**Effective electron mass, mean nearest-neighbour distance and effective hole mass across crystals that contain aluminium**

Here we have 9 crystals that contain aluminium, and for each one the table lists the effective electron mass, mean nearest-neighbour distance and effective hole mass, which we calculated with LDA in CP2K 2026.2.

```
crystal            electron mass (mₑ)  mean nearest-neighbour distance (Å)  hole mass (mₑ)
Al5BiSb4 (R3m)                   0.32                                2.647           0.161
Al2TeSe (R3m)                    0.33                                2.532           0.317
AlGa2SbAs2 (Imm2)                0.04                                2.481           0.095
Al6SbAs5 (P3m1)                  0.36                                2.451           0.283
LaYScAlO6 (R3)                   0.81                                2.003           1.798
AlInO3 (R3m)                     0.18                                1.975           2.154
ScAlGa2O6 (R3)                   0.39                                1.913           2.038
Al3In2BN6 (Cm)                   0.29                                1.816           0.682
Al4GaBN6 (Cm)                    0.37                                1.774           0.791
```

There's a tendency here in the other direction. Where the mean nearest-neighbour distance is larger, the effective hole mass is usually smaller. Not every crystal fits, though. AlInO3 has a mean nearest-neighbour distance of 1.975 Å against 1.774 Å for Al4GaBN6, but its effective hole mass, at 2.154 mₑ, is larger than the 0.791 mₑ of Al4GaBN6. We can write down one more exception with LaYScAlO6 and Al3In2BN6. The mean nearest-neighbour distance is larger for LaYScAlO6, 2.003 Å compared with 1.816 Å for Al3In2BN6. For effective hole mass, though, the value of LaYScAlO6, 1.798 mₑ, is larger than the value of Al3In2BN6, 0.682 mₑ. For mean nearest-neighbour distance, the two ends are Al5BiSb4 at 2.647 Å and Al4GaBN6 at 1.774 Å.

Some of these crystals exist only on paper, and calculations like these cannot tell us which of them can be made.